## Comparing maximum atomic spin moments across crystals that contain antimony

Below are 10 crystals that contain antimony. Their maximum atomic spin moments come from calculations with r2SCAN, run in VASP. The atomic positions and cell shapes had already been relaxed with PBE. The present calculations start from those structures. The mean atomic mass is not a calculated result. It follows directly from the formula of each crystal.

```
crystal              mean atomic mass (u)  max. spin moment of an atom (μB)
Mn2Rh2Bi3Sb (Pm)                    133.0                             4.062
Mn2Sb (P4/nmm)                       77.2                             3.801
VMnSb2 (P-3m1)                       87.4                             3.594
CrSb (P6_3/mmc)                      86.9                             3.460
LaCrSb3 (Pbcm)                      111.2                             3.224
CrSb2 (Pnn2)                         98.5                             3.110
Fe3Pt3SbAs2 (P-62m)                 113.8                             3.010
FeSb (NiAs type)                     88.8                             2.192
Ba2VSbO6 (Pm)                        54.3                             0.662
LaFe4Sb12 (Im-3)                    107.3                             0.551
```

The maximum atomic spin moment is largest for Mn2Rh2Bi3Sb (4.062 μB) and smallest for LaFe4Sb12 (0.551 μB). The maximum atomic spin moment does not follow the mean atomic mass in any obvious way. Neither one rises or falls with the other across the table. Averaged over the 3 crystals that contain manganese, the maximum atomic spin moment is 3.819 μB. Averaged over all other crystals, it is 2.316 μB.